## Shear modulus, elastic constant C12 and formation energy of crystals that contain indium

Using the unnamed code with r2SCAN+D3(BJ)-ATM, we computed the shear modulus, elastic constant C12 and formation energy of 15 crystals that contain indium. The table summarizes the results.

| crystal | shear modulus (GPa) | C12 (GPa) | formation energy (eV/atom) |
|---|---|---|---|
| In4SbN3 (P-43m) | 28 | 85.4 | 0.201 |
| In4Bi3Sb (P-43m) | 17 | 31.8 | -0.090 |
| In2SbP (P-4m2) | 27 | 24.8 | -0.234 |
| InBPN (P3m1) | 80 | 70.8 | -0.263 |
| In4SbP3 (P-43m) | 30 | 49.0 | -0.284 |
| In4SbAs3 (P-43m) | 26 | 43.4 | -0.313 |
| Al2InSbP2 (P3m1) | 37 | 44.5 | -0.414 |
| Ga3InTe2Se2 (P3m1) | 16 | 21.1 | -0.494 |
| In2TeS (P3m1) | 14 | 21.0 | -0.556 |
| Ga3InTeSe3 (P3m1) | 17 | 23.4 | -0.582 |
| In4TeSeS2 (P3m1) | 15 | 23.3 | -0.624 |
| In2SeS (P3m1) | 15 | 25.6 | -0.704 |
| ScInN2 (P3m1) | 50 | 128.9 | -1.034 |
| Sc4InN5 (I4/m) | 149 | 114.1 | -1.780 |
| ScInO3 (R3c) | 77 | 160.6 | -2.848 |

Of all entries, ScInO3 has the highest elastic constant C12, at 160.6 GPa, and In2TeS the lowest, at 21.0 GPa. On the whole, entries whose elastic constant C12 is higher also show a higher shear modulus.

Compare In4SbN3 and Al2InSbP2: In4SbN3 has the higher elastic constant C12, 85.4 GPa against 44.5 GPa, yet its shear modulus of 28 GPa is lower than the 37 GPa found for Al2InSbP2. Taken as a group, the 3 crystals that contain scandium have a mean elastic constant C12 of 134.5 GPa, while the others have one of 38.7 GPa. Down the group, the elastic constant C12 falls at every step: In4SbN3 85.4 GPa, In4SbP3 49.0 GPa, In4SbAs3 43.4 GPa.